We calculated the band gap and mean nearest-neighbour distance of 13 crystals of space group R3m that contain sulfur with PBE, using GPAW 26.7.0, and collect the results here. Only the mean atomic mass is not a calculated result. It is obtained from the chemical formula. Band gaps calculated with PBE are usually smaller than measured ones.

| crystal | band gap (eV) | mean nearest-neighbour distance (Å) | mean atomic mass (u) |
|---|---|---|---|
| MgCdS2 | 1.9 | 2.490 | 50.2 |
| MgPbS2 | 1.3 | 2.566 | 73.9 |
| ScAgS2 | 1.2 | 2.518 | 54.2 |
| CrAgS2 | 0.8 | 2.413 | 56.0 |
| Cu3TeS3Cl | 0.7 | 2.338 | 56.2 |
| HgPbSeS | 0.5 | 2.727 | 129.7 |
| CdHgS2 | 0.2 | 2.574 | 94.3 |
| MgCr4S8 | 0.0 | 2.386 | 37.6 |
| ScAuTeS | 0.0 | 2.531 | 100.4 |
| Al3Fe3S4O4 | 0.0 | 2.047 | 31.5 |
| GaAuTeS | 0.0 | 2.445 | 106.6 |
| Hg2TeS | 0.0 | 2.668 | 140.2 |
| Re3MoTe4S4 | 0.0 | 2.504 | 107.8 |

- If you sort the crystals by mean atomic mass, the mean nearest-neighbour distance mostly increases along with it, though a few crystals break the pattern.
- The trend does not hold for Cu3TeS3Cl and MgCdS2. With 56.2 u against 50.2 u, Cu3TeS3Cl has the higher mean atomic mass, and still its mean nearest-neighbour distance, at 2.338 Å, is smaller than that of MgCdS2, at 2.490 Å.
- Comparing GaAuTeS with MgPbS2 gives a further exception. The mean atomic mass is higher for GaAuTeS (106.6 u against 73.9 u), but the mean nearest-neighbour distance of GaAuTeS is smaller (2.445 Å against 2.566 Å).
- Of all the crystals listed, HgPbSeS has the largest mean nearest-neighbour distance (2.727 Å) and Al3Fe3S4O4 the smallest (2.047 Å).